This table collects 7 crystals that contain vanadium together with their Debye temperature and longitudinal speed of sound. The values come from calculations with r2SCAN, run in GPAW.

```
crystal       structure  elastic Debye temperature (K)  longitudinal speed of sound (km/s)
VIr              P4/mmm                            404                               5.554
VFeSb      half-Heusler                            392                               5.782
VRu           CsCl type                            419                               6.329
VMoGe4             Cmme                            533                               6.407
VMoSi2Ge2          Aem2                            629                               7.389
VC            rock salt                            989                              10.302
VB2              P6/mmm                           1149                              10.981
```

The highest longitudinal speed of sound belongs to VB2 (10.981 km/s), and the lowest to VIr (5.554 km/s). There is a tendency here: a higher longitudinal speed of sound usually goes along with a higher Debye temperature. The trend is not followed by VFeSb and VIr. The longitudinal speed of sound of VFeSb is higher (5.782 km/s, against 5.554 km/s for VIr), while the Debye temperature of VFeSb, at 392 K, is lower than the 404 K of VIr.